## Computed density of states near the Fermi level, Fermi velocity and formation energy for a set of crystals that contain aluminium

Calculations with LDA in ABINIT 10.8.3 gave the density of states near the Fermi level, Fermi velocity and formation energy of 9 crystals that contain aluminium, which the table reports. The mean atomic mass is taken from the formula, not calculated.

| crystal | DOS within 0.2 eV of the Fermi level (states/eV per atom) | mean atomic mass (u) | mean Fermi velocity (×10⁵ m/s) | formation energy (eV/atom) |
|---|---|---|---|---|
| BeAl (R-3m) | 0.279 | 18.00 | 12.773 | 0.2741 |
| BeAl (CsCl type) | 0.328 | 18.00 | 13.639 | 0.3103 |
| BeAl (WC type) | 0.391 | 18.00 | 11.289 | 0.3571 |
| TiAl (P4/mmm) | 0.904 | 37.42 | 3.711 | -0.4295 |
| NbAl (Cmmm) | 0.456 | 59.94 | 5.591 | -0.2983 |
| AlMo (Cmmm) | 0.564 | 61.47 | 6.730 | -0.1345 |
| ScAlPd2 (Heusler) | 0.461 | 71.19 | 6.383 | -0.9803 |
| TiAlPd2 (Heusler) | 0.842 | 71.92 | 3.003 | -0.7885 |
| TaAl (Cmmm) | 0.351 | 103.97 | 5.916 | -0.2282 |

As a tendency, the crystals with the higher Fermi velocities have the lower densities of states near the Fermi level. The tendency does not hold for AlMo compared with NbAl. Although the Fermi velocity of AlMo is higher, at 6.730 ×10⁵ m/s against 5.591 ×10⁵ m/s, its density of states near the Fermi level of 0.564 states/eV per atom is higher than the 0.456 states/eV per atom of NbAl.